The table lists 12 crystals of space group P-6m2 that contain nitrogen. For each, it gives the density, formation energy, Fermi velocity and lattice parameter a. All values were calculated with PBEsol in VASP.

| crystal | density (g/cm³) | formation energy (eV/atom) | mean Fermi velocity (×10⁵ m/s) | a (Å) |
|---|---|---|---|---|
| NbRuCN | 7.720 | −0.1068 | 3.84 | 3.523 |
| CrMoN2 | 8.142 | −0.4524 | 2.74 | 2.823 |
| SrTiN2 | 4.377 | −0.4964 | 2.46 | 3.915 |
| TaRuN2 | 12.407 | −0.2277 | 2.60 | 2.918 |
| NbWCN | 10.395 | −0.4350 | 5.08 | 3.593 |
| HfNbCN | 9.341 | −1.0046 | 6.05 | 3.720 |
| TiCrN2 | 5.275 | −1.1777 | 2.44 | 3.366 |
| ZrGeN2 | 6.406 | −0.4882 | 2.58 | 3.148 |
| Cd3N | 8.340 | 0.4986 | 4.80 | 3.276 |
| Fe3N | 8.331 | −0.1003 | 2.08 | 2.554 |
| Re3N | 19.603 | −0.1396 | 6.03 | 2.807 |
| V3N | 6.242 | −0.5466 | 2.30 | 2.671 |

- The Fermi velocity tends to follow the density. Crystals whose density is higher mostly have a Fermi velocity that is higher.
- TaRuN2 and Cd3N break this trend. TaRuN2 has the higher density of the two, 12.407 g/cm³ against 8.340 g/cm³. Yet its Fermi velocity is lower: 2.60 ×10⁵ m/s against 4.80 ×10⁵ m/s.
- The density of Cd3N is 8.340 g/cm³. The density of Fe3N is 8.331 g/cm³, nearly the same. The Fermi velocity is 4.80 ×10⁵ m/s for Cd3N and 2.08 ×10⁵ m/s for Fe3N.